Crystals that contain tin: calculated mean nearest-neighbour distance and density

This table gives mean nearest-neighbour distance and density for 15 crystals that contain tin. The values are not measured. They were calculated with PW91, using GPAW 26.7.0. The column with the mean atomic mass was not calculated. It is obtained from the formula of each crystal.

<table>
<tr><th>crystal</th><th>mean nearest-neighbour distance (Å)</th><th>density (g/cm³)</th><th>mean atomic mass (u)</th></tr>
<tr><td>Si2SnPb5 (P3m1)</td><td>2.747</td><td>6.99</td><td>151</td></tr>
<tr><td>AlAu2Sn (P-6m2)</td><td>2.757</td><td>10.51</td><td>135</td></tr>
<tr><td>SnSb (rock salt)</td><td>3.088</td><td>6.78</td><td>120</td></tr>
<tr><td>SnSe (rock salt)</td><td>3.024</td><td>5.93</td><td>99</td></tr>
<tr><td>PbSnS2 (P4/mmm)</td><td>2.959</td><td>6.24</td><td>98</td></tr>
<tr><td>CuRh2Sn (Heusler)</td><td>2.698</td><td>10.66</td><td>97</td></tr>
<tr><td>GeSn (zinc blende)</td><td>2.684</td><td>5.33</td><td>96</td></tr>
<tr><td>GeSn (NiAs type)</td><td>2.926</td><td>6.35</td><td>96</td></tr>
<tr><td>InCu6Sn (P4/mmm)</td><td>2.737</td><td>8.77</td><td>77</td></tr>
<tr><td>SiSn (P-3m1)</td><td>2.567</td><td>4.43</td><td>73</td></tr>
<tr><td>SiGe2Sn (P-4m2)</td><td>2.515</td><td>4.73</td><td>73</td></tr>
<tr><td>Si2GeSn (P-4m2)</td><td>2.499</td><td>4.13</td><td>62</td></tr>
<tr><td>Si2Sn (P3m1)</td><td>2.490</td><td>3.84</td><td>58</td></tr>
<tr><td>Si3Sn (R3m)</td><td>2.430</td><td>3.52</td><td>51</td></tr>
<tr><td>Si3Sn (P-4m2)</td><td>2.454</td><td>3.53</td><td>51</td></tr>
</table>

The mean nearest-neighbour distance is largest for SnSb, at 3.088 Å, and smallest for Si3Sn (R3m), at 2.430 Å. Crystals with a larger mean nearest-neighbour distance mostly have a higher mean atomic mass as well. This is a tendency, not a strict rule. SnSe and Si2SnPb5 do not follow this tendency. SnSe has the larger mean nearest-neighbour distance (3.024 Å against 2.747 Å), but its mean atomic mass is lower (99 u against 151 u). Compare Si2SnPb5 and InCu6Sn. Their mean nearest-neighbour distances are close, 2.747 Å against 2.737 Å. Their mean atomic masses are not: 151 u against 77 u.